**Table of mean nearest-neighbour distance, density and minimum direct gap for crystals that contain boron**

This table covers 6 crystals that contain boron. Its columns give the mean nearest-neighbour distance, density and minimum direct gap. The numbers come from PBE calculations run in GPAW 26.7.0. The column with the mean atomic mass needs no calculation. You can get it from the formula alone. With PBE, calculated volumes are usually slightly above measured ones. This makes the densities slightly too low.

```
crystal   structure  mean nearest-neighbour distance (Å)  mean atomic mass (u)  density (g/cm³)  minimum direct gap (eV)
Ga5BAs6          Cm                                 2.32                    67            5.083                    0.327
Al3BAs4          Pm                                 2.30                    49            3.865                    0.500
In3BP4        P-43m                                 2.25                    60            4.543                    0.864
B2SbP         P-4m2                                 2.08                    44            4.908                    0.704
B2SbP          P3m1                                 2.05                    44            4.860                    1.137
Y3Al2BN6       P3m1                                 1.93                    35            4.175                    1.909
```

The mean nearest-neighbour distance is largest for Ga5BAs6. Its value is 2.32 Å. The mean nearest-neighbour distance is smallest for Y3Al2BN6. Its value is 1.93 Å. There is a tendency in the table. Crystals with a larger mean nearest-neighbour distance generally show a smaller minimum direct gap. It holds for most crystals, but not necessarily for all. Here is one exception. The mean nearest-neighbour distance of In3BP4 is 2.25 Å, and that of B2SbP (P-4m2) is 2.08 Å. So In3BP4 has the larger mean nearest-neighbour distance. But the minimum direct gap of In3BP4 is larger: 0.864 eV, compared with 0.704 eV for B2SbP (P-4m2).